**Maximum atomic spin moment and maximum gap near the Fermi level of point defects in crystals that contain scandium**

This table lists the maximum atomic spin moment and maximum gap near the Fermi level of 10 point defects in crystals that contain scandium. All values were calculated with LDA in CP2K 2026.2. The atomic positions and cell shapes were taken from a prior relaxation with r2SCAN.

| crystal | crystal structure | defect | max. spin moment of an atom (μB) | max. gap near the Fermi level (eV) |
|---|---|---|---|---|
| ScAl2InO6 | R3 | Al vacancy (site 1 of 2), cell of 39 atoms | 0.5 | 3.1 |
| YScAlInN4 | Cm | C-doped, cell of 32 atoms | 0.5 | 0.7 |
| Sc2O3 | C2/m | N-doped, cell of 30 atoms | 0.8 | 2.5 |
| ScAlO3 | R3c | 25% Zr | 0.6 | 4.5 |
| ScVO4 | I4_1/a | 10% Pb | 0.1 | 2.3 |
| ScIn3O6 | R3 | Ca-doped, cell of 40 atoms | 0.1 | 1.9 |
| ScAl2N3 | Cm | F interstitial, cell of 37 atoms | 0.5 | 2.9 |
| ScInO3 | R3m | Sc vacancy, cell of 34 atoms | 0.7 | 1.6 |
| Sc3InO6 | Cm | 16.7% Zn | 0.2 | 3.2 |
| ScAl2InS6 | R3 | Hg-doped, cell of 40 atoms | 0.2 | 1.7 |

The maximum atomic spin moment and the maximum gap near the Fermi level do not follow each other in any clear way here. If you separate the 6 crystals that contain indium from the others, their mean maximum gap near the Fermi level is 2.0 eV, against 3.0 eV for the remainder. Of the crystals listed, ScAlO3 with 25% Zr has the largest maximum gap near the Fermi level (4.5 eV) and C-doped YScAlInN4 the smallest (0.7 eV).